The table below lists the densities of states near the Fermi level of 11 crystals that contain tin, as calculated with PBEsol in SIESTA 5.4.2. A prior relaxation with PBE provided the crystal structures on which these calculations are based. The mean atomic mass is taken from the chemical formula and does not depend on the calculations.

| crystal | structure | mean atomic mass (u) | DOS within 0.2 eV of the Fermi level (states/eV per atom) |
|---|---|---|---|
| Na2GeSnO4 | P-6m2 | 37.7 | 0.04 |
| SnGeSiC | R3m | 57.9 | 0.04 |
| Ba2NbSnO6 | P4/mmm | 58.2 | 0.07 |
| MgSnTeS | P4/mmm | 75.7 | 0.09 |
| BaNa2SnO4 | P-6m2 | 45.8 | 0.11 |
| Ge2Sn5C3 | P3m1 | 77.5 | 0.22 |
| GeSn4C3 | P3m1 | 72.9 | 0.23 |
| Zn3TlPt3Sn | Amm2 | 138.1 | 0.28 |
| Mg2Sn2As3 | R3m | 73.0 | 0.31 |
| Ba2RuSnO6 | P4/mmm | 59.0 | 0.37 |
| La2Au2SnAs | P-6m2 | 144.2 | 0.75 |

For most pairs of crystals in the table, the one whose density of states near the Fermi level is higher also has the higher mean atomic mass. A counterexample appears with Ba2RuSnO6 and Ge2Sn5C3: with 0.37 states/eV per atom against 0.22 states/eV per atom, Ba2RuSnO6 has the higher density of states near the Fermi level, and still its mean atomic mass is lower, at 59.0 u compared with 77.5 u.

Some of these crystals exist only on paper, and calculations like these cannot show whether all of them can be made.